For 15 crystals that contain tin, the table gives the Young's modulus, density and longitudinal speed of sound as we calculate them with PET-MAD-S 1.6, using UPET. We take the mean atomic mass from the formula, not from the calculations.

| crystal | structure | Young's modulus (GPa) | density (g/cm³) | longitudinal speed of sound (km/s) | mean atomic mass (u) |
|---|---|---|---|---|---|
| Si8GeSn6C | Cm | 87 | 4.463 | 5.0 | 63.8 |
| Sr4AlIn3Sn4 | P3m1 | 58 | 5.355 | 3.6 | 99.7 |
| ZnBeGeSnP4 | Ama2 | 117 | 4.032 | 5.8 | 48.7 |
| Ge3Sn5Pb2 | Cm | 51 | 6.214 | 3.4 | 122.6 |
| Zn3CuSiSn3P8 | C2 | 100 | 4.338 | 5.4 | 55.7 |
| SiGe4SnN8 | I-4 | 257 | 5.629 | 7.7 | 39.2 |
| Si2Ge3Sn | C222_1 | 100 | 4.612 | 5.1 | 65.5 |
| GeSnPb4 | P3m1 | 39 | 7.578 | 2.7 | 170.0 |
| Si4Ge3Sn2Pb | Pm | 81 | 4.985 | 4.5 | 77.5 |
| Si4GeSn | C222 | 110 | 3.684 | 6.0 | 50.6 |
| BaPtSn | P2_13 | 46 | 8.182 | 3.2 | 150.4 |
| SiSn2N4 | P2_1/m | 129 | 5.278 | 6.5 | 45.9 |
| Mg2GeSnP4 | I-4 | 76 | 3.192 | 5.6 | 45.5 |
| Ca3SnSe4 | Pm-3m | 81 | 4.346 | 4.7 | 69.4 |
| Hf5SnC6 | P-62m | 251 | 10.011 | 5.5 | 90.3 |

SiGe4SnN8 has the highest Young's modulus in the table, 257 GPa, and GeSnPb4 has the lowest Young's modulus, 39 GPa. The Young's modulus tends to rise with the longitudinal speed of sound: where the longitudinal speed of sound is higher, the Young's modulus is mostly higher too. The tendency does not hold for Si4GeSn and Hf5SnC6. Although Si4GeSn has the higher longitudinal speed of sound of the two, 6.0 km/s against 5.5 km/s, its Young's modulus of 110 GPa is lower than the 251 GPa of Hf5SnC6. Among the crystals that contain lead, 3 in all, the mean Young's modulus is 57 GPa. For the rest it is 118 GPa.